### Computed net spin moment per atom, mean nearest-neighbour distance and formation energy of crystals of space group P4/nmm

Here are 9 crystals of space group P4/nmm. For each one we give the net spin moment per atom, mean nearest-neighbour distance and formation energy, calculated with PBEsol in the unnamed code.

```
crystal,net moment per atom (μB),mean nearest-neighbour distance (Å),formation energy (eV/atom)
YMnGa,0.781,2.6631,-0.3152
MnAuSb,1.024,2.6571,0.3003
ThCo2Sn2,0.131,2.6250,-0.3713
LaMnAs,0.327,2.6132,-0.6988
CoNiPt4,0.680,2.5959,-0.0835
LaFeBiO,0.624,2.5172,-1.4712
LaCrSbO,0.624,2.4922,-1.5568
SmCoAsF,1.563,2.3819,-1.9167
LaCrPO,0.524,2.3279,-1.9006
```

The largest mean nearest-neighbour distance belongs to YMnGa (2.6631 Å). The smallest mean nearest-neighbour distance belongs to LaCrPO (2.3279 Å). Compare the mean nearest-neighbour distance with the formation energy. On the whole, a larger mean nearest-neighbour distance comes with a higher formation energy. ThCo2Sn2 and CoNiPt4 break the pattern. ThCo2Sn2 has the larger mean nearest-neighbour distance, at 2.6250 Å against 2.5959 Å. Its formation energy, −0.3713 eV/atom, is lower than the −0.0835 eV/atom of CoNiPt4.